## Results for point defects in crystals that contain yttrium: maximum atomic spin moment and maximum gap near the Fermi level

The table lists 8 point defects in crystals that contain yttrium with their maximum atomic spin moment and maximum gap near the Fermi level. All values were calculated with PBE in VASP.

\begin{tabular}{lrrrr}
\hline
crystal & crystal structure & defect & max. spin moment of an atom (μB) & max. gap near the Fermi level (eV) \\
\hline
YSc2In2N5 & Immm & 4\% Si & 0.189 & 0.3 \\
Y2Sc2AlN5 & Cm & 16.7\% Pb & 0.187 & 0.3 \\
Y3InN4 & R-3m & In vacancy, +1.2\% biaxial strain in the (0001) plane, cell of 31 atoms & 0.098 & 1.1 \\
Y2InN3 & Immm & Y vacancy, cell of 29 atoms & 0.212 & 1.5 \\
KYS2 & R-3m & 12.5\% As & 0.278 & 1.5 \\
YAlO3 & P3m1 & 8.33\% N & 0.484 & 1.7 \\
YTaO4 & C2/m & 25\% Hf & 0.357 & 3.8 \\
LuYTa2O8 & C2 & Lu-on-Ta antisite (site 1 of 2), cell of 24 atoms & 0.410 & 3.9 \\
\hline
\end{tabular}

In general, a larger maximum atomic spin moment goes with a larger maximum gap near the Fermi level. An exception to the trend: YSc2In2N5 with 4% Si has a larger maximum atomic spin moment than the In vacancy in Y3InN4 (0.189 μB against 0.098 μB), but a smaller maximum gap near the Fermi level (0.3 eV against 1.1 eV). Of the crystals in the table, 3 contain oxygen. They average 0.417 μB in maximum atomic spin moment. The remaining crystals average 0.193 μB.